This table collects the calculated defect formation energy and maximum shift of a host atom of 14 indium interstitials. UPET serves for all calculations, which use PET-OMat-S.

```
crystal,crystal structure,defect,defect formation energy (eV),max. shift of a host atom (Å)
InAlSb2,P3m1,"In interstitial, cell of 37 atoms",1.14,0.118
GaIn5N6,P3m1,"In interstitial, cell of 37 atoms",3.85,1.536
InAs,wurtzite,"In interstitial, cell of 37 atoms",1.88,0.194
In4Sb3As,P-43m,"In interstitial, cell of 33 atoms",1.09,0.186
InN,wurtzite,"In interstitial, cell of 37 atoms",5.20,1.048
AlInS3,P6_3/mmc,"In interstitial, cell of 31 atoms",1.65,1.260
Al4GaInAs6,C222,"In interstitial, cell of 25 atoms",2.68,2.402
GaIn4P5,R3m,"In interstitial, cell of 31 atoms",2.65,1.310
Y2Sc3InN6,Cm,"In interstitial, cell of 25 atoms",9.81,2.678
RbInS2,I4/mcm,"In interstitial, cell of 33 atoms",2.40,1.441
In5SbP4,R3m,"In interstitial, cell of 31 atoms",1.98,0.213
InSb,zinc blende,"In interstitial, cell of 33 atoms",1.47,0.157
AlGa6InN8,Pm,"In interstitial, cell of 33 atoms",8.62,1.363
In3Sb2As,Imm2,"In interstitial, −0.75% biaxial strain in the (100) plane, cell of 31 atoms",1.53,0.249
```

A larger maximum shift of a host atom mostly goes with a higher defect formation energy in this set. Compared with the In interstitial in InN, the In interstitial in RbInS2 has a larger maximum shift of a host atom (1.441 Å against 1.048 Å), yet a lower defect formation energy (2.40 eV against 5.20 eV), contrary to the trend. Of all entries, the In interstitial in Y2Sc3InN6 shows the highest defect formation energy, at 9.81 eV, while the In interstitial in In4Sb3As shows the lowest defect formation energy, at 1.09 eV. Defect energies refer to neutral defects, with atoms exchanged with the pure elements.